The table lists the density, volume per atom and maximum zone-centre phonon frequency without LO shift of 12 crystals that contain mercury, calculated with SevenNet-l3i5 in SevenNet 0.13.0. Not all of these crystals are known to be synthesisable, and calculations alone cannot settle the question. Some exist only on paper.

```
crystal	structure	density (g/cm³)	volume per atom (Å³)	max. phonon at Γ, no LO shift (cm⁻¹)
HgGeH6	Fm-3m	5.01	11.58	1358
Zn3Hg2O5	R3m	7.73	14.54	539
MgHg7O8	Cm	9.36	17.27	559
LiHg3O2	R-3m	8.89	19.95	744
Zn5Hg2SeS6	R3m	5.27	22.49	316
Al2Hg3S6	R3	5.02	25.52	425
MgHgSe2	R3m	5.48	29.02	252
Hg4TeSeS2	Cm	7.36	30.28	225
MgHgTeSe	Pmm2	5.55	32.28	246
Hg3PbTe2Se2	Pm	7.00	36.26	153
HgTe	wurtzite	7.36	37.01	126
BaHgS2	R-3m	4.18	39.93	337
```

The highest maximum zone-centre phonon frequency without LO shift belongs to HgGeH6 (1358 cm⁻¹), the lowest to HgTe (126 cm⁻¹). Crystals with a higher maximum zone-centre phonon frequency without LO shift tend to have a smaller volume per atom. BaHgS2 departs from this trend: its maximum zone-centre phonon frequency without LO shift of 337 cm⁻¹ exceeds the 225 cm⁻¹ of Hg4TeSeS2, yet its volume per atom of 39.93 Å³ is larger than the 30.28 Å³ of Hg4TeSeS2. The 4 crystals that contain tellurium have a mean maximum zone-centre phonon frequency without LO shift of 188 cm⁻¹, the others one of 566 cm⁻¹.